Here are 14 crystals of space group Pmm2 with their mean nearest-neighbour distance and density. Every value comes from a PBEsol calculation run in VASP.

| crystal | mean nearest-neighbour distance (Å) | density (g/cm³) |
|---|---|---|
| TiTaGe2 | 2.7056 | 9.668 |
| SrCdAsBr | 2.8304 | 4.960 |
| Ti2NbAl5 | 2.7378 | 4.267 |
| InPd5 | 2.7193 | 11.537 |
| KInTeS | 2.7127 | 3.610 |
| Al5GaSb6 | 2.6637 | 4.429 |
| Cu2AgIr | 2.6069 | 13.018 |
| Al2In2PN3 | 2.0464 | 4.985 |
| Si5Sn3 | 2.4696 | 4.140 |
| Ba2MgInGe2 | 2.9646 | 5.078 |
| Si5Ge2Pb5 | 2.5758 | 6.493 |
| Pb4TeSe2S | 2.9867 | 8.169 |
| HfTiCuSb3 | 2.8021 | 9.027 |
| HfTiV2N4 | 2.0648 | 8.402 |

In this table, density and mean nearest-neighbour distance show no clear connection.